Calculated mean nearest-neighbour distance and density of states near the Fermi level for crystals that contain gold

For 9 crystals that contain gold we now have mean nearest-neighbour distance and density of states near the Fermi level, calculated at the revPBE level in SIESTA. They are all in the table.

| crystal | structure | mean nearest-neighbour distance (Å) | DOS within 0.2 eV of the Fermi level (states/eV per atom) |
|---|---|---|---|
| LaMgAlAu | F-43m | 3.13 | 0.43 |
| AuSbTeSe | R3m | 2.92 | 0.33 |
| Y2MgNiAu | Cmmm | 2.86 | 0.78 |
| InAgAu2Sn | P3m1 | 2.85 | 0.36 |
| Mg2NiAu | P4/mmm | 2.79 | 0.45 |
| Zr2InNiAu | Cmmm | 2.72 | 0.63 |
| Ni2AuSb | Heusler | 2.70 | 0.64 |
| Al2Au | antifluorite | 2.64 | 0.30 |
| Ni2AuGe | Heusler | 2.61 | 0.70 |

In this table, density of states near the Fermi level and mean nearest-neighbour distance don't show any clear relation. The mean nearest-neighbour distance runs from 2.61 Å for Ni2AuGe up to 3.13 Å for LaMgAlAu.